## Density, volume per atom and minimum direct gap of crystals that contain oxygen: calculated values

I calculated the density, volume per atom and minimum direct gap of 9 crystals that contain oxygen with PBE, using SIESTA, and the values are collected below.

\begin{tabular}{lrrr}
\hline
crystal & density (g/cm³) & volume per atom (Å³) & minimum direct gap (eV) \\
\hline
AlHO2 (Pa-3) & 3.580 & 6.96 & 5.2 \\
LuYTa2O8 (P2) & 8.429 & 12.37 & 4.4 \\
ZrO2 (Pbcn) & 5.392 & 12.65 & 4.2 \\
YAlIn2O6 (R3) & 5.848 & 12.54 & 2.1 \\
CaMgZn2O4 (P-42m) & 3.947 & 13.63 & 2.1 \\
SiSn6O8 (P6\_3mc) & 5.011 & 19.18 & 1.7 \\
Sr3ZrSn2O9 (P4/mmm) & 5.685 & 14.32 & 1.6 \\
Au2O3 (Fdd2) & 10.590 & 13.86 & 0.9 \\
Mg2Cd3O5 (R3m) & 5.080 & 15.23 & 0.4 \\
\hline
\end{tabular}

Crystals with a larger volume per atom mostly have a smaller minimum direct gap. SiSn6O8 and Au2O3 go against this. SiSn6O8 has the larger volume per atom of the two (19.18 Å³ against 13.86 Å³), but its minimum direct gap of 1.7 eV is larger than the 0.9 eV of Au2O3.

The largest minimum direct gap I found is that of AlHO2 (5.2 eV). The smallest minimum direct gap is that of Mg2Cd3O5 (0.4 eV). With a volume per atom of 12.65 Å³ for ZrO2 and 12.54 Å³ for YAlIn2O6, the two are close, yet the minimum direct gap differs clearly: 4.2 eV against 2.1 eV.